The maximum shift of a host atom and defect formation energy of 10 point defects in crystals that contain tellurium follow. They were calculated with UPET, using PET-OMat-S.

```
crystal     crystal structure                                                       defect  max. shift of a host atom (Å)  defect formation energy (eV)
PtTe                     R-3m                            Pt interstitial, cell of 29 atoms                          0.081                         1.407
FePTe3                      –                           P vacancy, sheet, cell of 29 atoms                          1.044                        −0.335
MoTeS                       –                          Te vacancy, sheet, cell of 35 atoms                          0.116                         1.905
Zn2TeSe                  P3m1                   Se vacancy (site 1 of 3), cell of 35 atoms                          1.039                         3.121
GeSb2Te4                    –                   Te-on-Ge antisite, sheet, cell of 28 atoms                          1.046                         0.467
ScTaGe2Te2               P4mm                            Te interstitial, cell of 25 atoms                          2.257                         5.901
LaNdTe6                     –  Te vacancy (next to 2 Nd and 4 Te), sheet, cell of 31 atoms                          0.088                         0.537
ZnGa2Te4                  I-4                          Te-on-Zn antisite, cell of 35 atoms                          0.479                         2.269
SrHfSb2Te2               P4mm                          Hf-on-Sb antisite, cell of 24 atoms                          0.544                        −0.035
PbTe                rock salt                            Pb interstitial, cell of 33 atoms                          0.450                         2.598
```

The maximum shift of a host atom is largest for the Te interstitial in ScTaGe2Te2, 2.257 Å, and smallest for the Pt interstitial in PtTe, 0.081 Å. No consistent relation between the maximum shift of a host atom and the defect formation energy appears in this set. The P vacancy in FePTe3 and the Se vacancy in Zn2TeSe have nearly the same maximum shift of a host atom: 1.044 Å and 1.039 Å. Their defect formation energy differs clearly: −0.335 eV and 3.121 eV. All defects carry no charge. Energies are given for exchange of atoms with the pure elements.